A comparison of mean nearest-neighbour distance, ionisation energy, electron affinity and layer spacing across sheets that contain hafnium

The table below lists the mean nearest-neighbour distance, ionisation energy, electron affinity and layer spacing of 6 sheets that contain hafnium, all calculated with r2SCAN+rVV10 in VASP.

| crystal | form | mean nearest-neighbour distance (Å) | ionisation energy (eV) | electron affinity (eV) | layer spacing (Å) |
|---|---|---|---|---|---|
| HfTeSe | turned 180°, Se over Te | 2.7380 | 4.96 | 4.841 | 7.1954 |
| Zr2HfSnSe8 | 2 layers | 2.6712 | 6.09 | 5.656 | 6.2765 |
| HfSe2 | 4 layers | 2.6662 | 5.89 | 5.038 | 6.2292 |
| HfTiSe2S2 | 2 layers | 2.4971 | 5.90 | 5.534 | 6.0176 |
| Hf2TiS6 | 2 layers | 2.4645 | 6.52 | 5.531 | 5.8556 |
| HfSnO3 | 2 layers | 2.0871 | 5.24 | 2.526 | 6.8300 |

The layer spacing and the ionisation energy broadly move in opposite directions: where the layer spacing is larger, the ionisation energy is usually lower. Among the departures from this tendency is Zr2HfSnSe8. Its layer spacing of 6.2765 Å exceeds the 6.2292 Å of HfSe2, whereas its ionisation energy (6.09 eV) is higher than the 5.89 eV found for HfSe2. At one end of the range stands Hf2TiS6, with an ionisation energy of 6.52 eV, and at the other HfTeSe, with 4.96 eV.